### Calculated gap between filled and empty levels and outward shift of the neighbours of point defects in crystals that contain cadmium

The table lists the gap between filled and empty levels and outward shift of the neighbours of 6 point defects in crystals that contain cadmium, calculated with PBE+D3(BJ) in VASP.

\begin{tabular}{lrrrr}
\hline
crystal & crystal structure & defect & gap between filled and empty levels (eV) & mean outward shift of neighbours (Å) \\
\hline
Cd2Sb2Te5 & P-3m1 & Sb vacancy, cell of 35 atoms & 0.0 & -0.1 \\
ZnCdP2S6 & C2 & P vacancy, cell of 29 atoms & 0.3 & -0.4 \\
CdHg3I3Br5 & Pmm2 & Cd-on-Hg antisite (next to 2 Br and 2 I), cell of 24 atoms & 1.3 & 0.0 \\
CdHgI4 & P-4m2 & Hg-on-Cd antisite, cell of 24 atoms & 1.3 & 0.0 \\
Cd2I3Cl & R-3m & Cl-on-I antisite, cell of 24 atoms & 2.0 & 0.0 \\
CdH2O2 & P-3m1 & O vacancy, +1\% biaxial strain in the (0001) plane, cell of 44 atoms & 2.2 & -1.2 \\
\hline
\end{tabular}

The gap between filled and empty levels ranges from 0.0 eV for the Sb vacancy in Cd2Sb2Te5 to 2.2 eV for the O vacancy in CdH2O2. Sorting by the gap between filled and empty levels does not bring the outward shift of the neighbours into any recognizable order.